**Table of Debye temperature and maximum zone-centre phonon frequency without LO shift for crystals of four elements**

Calculated values of the Debye temperature and maximum zone-centre phonon frequency without LO shift follow for 11 crystals of four elements. The method is PBE, and the program is SIESTA 5.4.2.

| crystal | elastic Debye temperature (K) | max. phonon at Γ, no LO shift (cm⁻¹) |
|---|---|---|
| La2MgAu2Sn (P3m1) | 150.7 | 233.9 |
| CaCdGeSe3 (P-6) | 160.1 | 173.2 |
| CaLiAlAg (F-43m) | 213.0 | 306.2 |
| LiMgPdSn (F-43m) | 318.8 | 359.9 |
| InCuW2O8 (P2) | 348.2 | 838.5 |
| Cd3HgSeS3 (P3m1) | 186.1 | 283.1 |
| NiPtSiGe (Pmn2_1) | 329.6 | 431.2 |
| Li5GaTeN2 (P4/mmm) | 348.5 | 770.4 |
| Sr2HfSnO6 (C2/m) | 459.4 | 756.8 |
| NiCu2AuSn4 (P3m1) | 241.8 | 236.4 |
| MgCd2HgTe4 (Cm) | 153.8 | 245.1 |

The maximum zone-centre phonon frequency without LO shift and the Debye temperature tend to rise together. InCuW2O8 and Sr2HfSnO6 run against this tendency. InCuW2O8 has the higher maximum zone-centre phonon frequency without LO shift, 838.5 cm⁻¹ against 756.8 cm⁻¹, but its Debye temperature, 348.2 K, is lower than the 459.4 K of Sr2HfSnO6. Mean Debye temperature: 166.7 K for the 3 crystals that contain cadmium, 301.2 K for the rest. The highest Debye temperature belongs to Sr2HfSnO6 (459.4 K), the lowest Debye temperature to La2MgAu2Sn (150.7 K).